The table below lists the electron affinity and minimum direct gap of 16 films that contain cadmium, which I calculated with HSE06@PBE in GPAW 26.7.0. The geometries used here come from an earlier relaxation with PBE, which is a different method.

\begin{tabular}{lrrrr}
\hline
crystal & crystal structure & film & electron affinity (eV) & minimum direct gap (eV) \\
\hline
CdSnO3(100) & C2/m & 11.6 Å & 6.093 & 2.2 \\
CdS(10-10) & wurtzite & 14.6 Å & 4.407 & 2.2 \\
Cd2HgSeS2(11-20) & P3m1 & 6.4 Å & 4.226 & 2.1 \\
Cd3SeS2(11-20) & P3m1 & 8.5 Å & 4.197 & 2.3 \\
CdF2(110) & fluorite & 5.8 Å & 4.179 & 4.9 \\
Zn2CdSe2S(010) & Cm & 8.1 Å & 3.817 & 2.7 \\
Cd2SnF6(100) & I4/mmm & 5.9 Å & 3.791 & 3.5 \\
Cd3Te2Se(010) & Imm2 & 6.9 Å & 3.748 & 2.2 \\
Zn2CdS3(100) & I-4m2 & 7.9 Å & 3.742 & 3.0 \\
ZnCdHgTe3(010) & Cm & 6.9 Å & 3.706 & 1.9 \\
MgCd2Te3(11-20) & P3m1 & 9.3 Å & 3.588 & 2.3 \\
ZnCd2SeS2(11-20) & P3m1 & 4.1 Å & 3.569 & 3.1 \\
Cd3TeSeS(100) & Imm2 & 4.4 Å & 3.553 & 2.3 \\
ZnCdSe2(11-20) & R3m & 4.2 Å & 3.518 & 2.9 \\
MgCdSe2(11-20) & P3m1 & 4.3 Å & 3.380 & 3.4 \\
SrCd2P2(0001) & P-3m1 & 14.6 Å & 3.242 & 1.4 \\
\hline
\end{tabular}

If there is a connection between minimum direct gap and electron affinity in these crystals, the table does not show it clearly. The electron affinity ranges from 3.242 eV for SrCd2P2(0001) up to 6.093 eV for CdSnO3(100).